# A look at Poisson's ratio, formation energy and band gap across crystals of three elements

We calculated Poisson's ratio, formation energy and band gap for 10 crystals of three elements with BLYP, using SIESTA, and put the results in the table below.

| crystal | Poisson's ratio | formation energy (eV/atom) | band gap (eV) |
|---|---|---|---|
| B3PN2 (Imm2) | 0.126 | -0.649 | 1.319 |
| CaZrP2 (R-3m) | 0.221 | -1.394 | 0.000 |
| Al4AsP3 (R3m) | 0.226 | -0.857 | 1.696 |
| Li4CdP2 (R-3m) | 0.251 | -0.670 | 0.912 |
| Sc2PI3 (P4/mmm) | 0.256 | -1.073 | 0.000 |
| Sc2PBr3 (P4/mmm) | 0.259 | -1.517 | 0.000 |
| CaZrSb2 (R-3m) | 0.261 | -0.873 | 0.000 |
| HfWO4 (P4/mmm) | 0.311 | -2.567 | 0.000 |
| MgZrN2 (P3m1) | 0.315 | -1.625 | 2.206 |
| TiSiO4 (F-43m) | 0.389 | -2.994 | 3.927 |

Formation energy and Poisson's ratio mostly pull in opposite directions in this table. It doesn't hold for Li4CdP2 compared with CaZrP2. Its formation energy is higher (-0.670 eV/atom against -1.394 eV/atom), yet its Poisson's ratio, at 0.251, is higher than that of CaZrP2, at 0.221. As a rule, BLYP underestimates band gaps relative to measured values.